# Defect formation energy, maximum shift of a host atom and outward shift of the neighbours across selenium vacancies in crystals that contain selenium

Here we turn to 8 selenium vacancies in crystals that contain selenium. Their defect formation energy, maximum shift of a host atom and outward shift of the neighbours, as calculated with SevenNet-l3i5 in SevenNet, are listed in the table that follows.

```
crystal,crystal structure,defect,defect formation energy (eV),max. shift of a host atom (Å),mean outward shift of neighbours (Å)
MgZn3CdSe5,Imm2,"Se vacancy (site 5 of 5), cell of 29 atoms",3.27,0.834,0.0
Zn2SeS,P3m1,"Se vacancy, −3% biaxial strain in the (0001) plane, cell of 35 atoms",2.72,0.651,-0.3
Zn3CdSe2S2,P3m1,"Se vacancy (next to 3 Cd and 1 Zn), cell of 31 atoms",1.68,0.588,-0.3
Pt2TeSe3,–,"Se vacancy (site 2 of 3), sheet, cell of 23 atoms",1.04,0.171,0.1
Ga2Se3,I4_1md,"Se vacancy (3-fold site), cell of 39 atoms",0.83,1.135,0.1
Sb2Se3,–,"Se vacancy (3-fold site), sheet, cell of 34 atoms",0.78,0.279,0.1
Ti3SnSe8,–,"Se vacancy (next to 3 Ti), sheet, cell of 35 atoms",0.62,0.550,0.5
SnSeS,–,"Se vacancy, sheet, cell of 35 atoms",0.38,0.316,0.3
```

On the whole, crystals with a higher defect formation energy tend to have a smaller outward shift of the neighbours, although the trend is not without exceptions. Looking closely, the Se vacancy in MgZn3CdSe5 and the Se vacancy in Zn3CdSe2S2 do not fit the pattern. The defect formation energy is 3.27 eV for the Se vacancy in MgZn3CdSe5 and 1.68 eV for the Se vacancy in Zn3CdSe2S2, while the outward shift of the neighbours is 0.0 Å for the Se vacancy in MgZn3CdSe5 and -0.3 Å for the Se vacancy in Zn3CdSe2S2, so the outward shift of the neighbours of the Se vacancy in MgZn3CdSe5 is larger. The defect formation energy is highest for the Se vacancy in MgZn3CdSe5, where it reaches 3.27 eV, and lowest for the Se vacancy in SnSeS, where it comes to 0.38 eV. If we separate out the 3 crystals that contain zinc, their mean defect formation energy comes to 2.56 eV, compared with 0.73 eV for the others.